**Values of minimum optical phonon frequency, lattice parameter c and density in crystals of space group R-3c**

We computed the minimum optical phonon frequency, lattice parameter c and density of 7 crystals of space group R-3c at the PBE level in CP2K 2026.2, and the table gathers the values.

| crystal | min. optical phonon at Γ (cm⁻¹) | c (Å) | density (g/cm³) |
|---|---|---|---|
| LuYO3 | -187.6 | 14.4158 | 7.26 |
| LiBiO3 | -164.1 | 14.4765 | 6.88 |
| AlInO3 | -135.7 | 13.0270 | 6.10 |
| YGaO3 | -130.9 | 13.0739 | 6.01 |
| YAlS3 | -117.3 | 15.2908 | 3.58 |
| Ga2S3 | -100.8 | 16.8512 | 4.15 |
| Cs6I4O | 13.6 | 18.7932 | 3.71 |

Looking at the minimum optical phonon frequency, the largest value belongs to Cs6I4O (13.6 cm⁻¹) and the smallest to LuYO3 (-187.6 cm⁻¹). The density and the minimum optical phonon frequency largely run against each other here: a higher density usually comes with a lower minimum optical phonon frequency. Ga2S3 and YAlS3 run against this pattern. Ga2S3 has the higher density (4.15 g/cm³ vs. 3.58 g/cm³), and still its minimum optical phonon frequency, -100.8 cm⁻¹, is higher than the -117.3 cm⁻¹ found for YAlS3. In the table of phonon frequencies, a negative value stands for an imaginary mode. Where such a value appears, the structure is not stable as given.